Computed defect formation energy, gap between filled and empty levels and maximum atomic spin moment of point defects in crystals that contain sodium

The table below lists the defect formation energy, gap between filled and empty levels and maximum atomic spin moment of 10 point defects in crystals that contain sodium. I calculated all values with r2SCAN in VASP.

```
crystal	crystal structure	defect	defect formation energy (eV)	gap between filled and empty levels (eV)	max. spin moment of an atom (μB)
NaGaSe2	I4/mcm	Ga vacancy, cell of 31 atoms	4.650	0.00	0.4
NaLiTa2O6	R3	Na vacancy, cell of 39 atoms	5.699	0.00	0.1
Na3P	P6_3/mmc	Na vacancy (9-fold site), cell of 23 atoms	0.963	0.00	0.1
NaCNO	R3m	Na vacancy, cell of 51 atoms	5.204	0.00	0.1
Na2NiO2	Immm	Na-on-Ni antisite, cell of 35 atoms	0.830	0.02	0.2
NaTi2BiO6	R3	Bi vacancy, cell of 39 atoms	5.629	0.38	0.2
NaMgAs	P4/nmm	As interstitial, cell of 49 atoms	1.949	0.45	0.2
Na3AgS2	Ibam	S-on-Ag antisite, cell of 24 atoms	1.292	0.49	0.3
Na2LiRh3O6	C2/m	Rh-on-Na antisite, cell of 36 atoms	4.838	1.00	1.5
Na2MoO4	spinel	Mo vacancy, cell of 27 atoms	17.224	2.19	1.3
```

Crystals with a larger gap between filled and empty levels mostly have a larger maximum atomic spin moment as well. Compare the Bi vacancy in NaTi2BiO6 with the Ga vacancy in NaGaSe2. Although the Bi vacancy in NaTi2BiO6 has the larger gap between filled and empty levels, 0.38 eV against 0.00 eV, its maximum atomic spin moment of 0.2 μB is smaller than that of the Ga vacancy in NaGaSe2, 0.4 μB. For these neutral defects, the energies refer to atoms exchanged with the pure elements.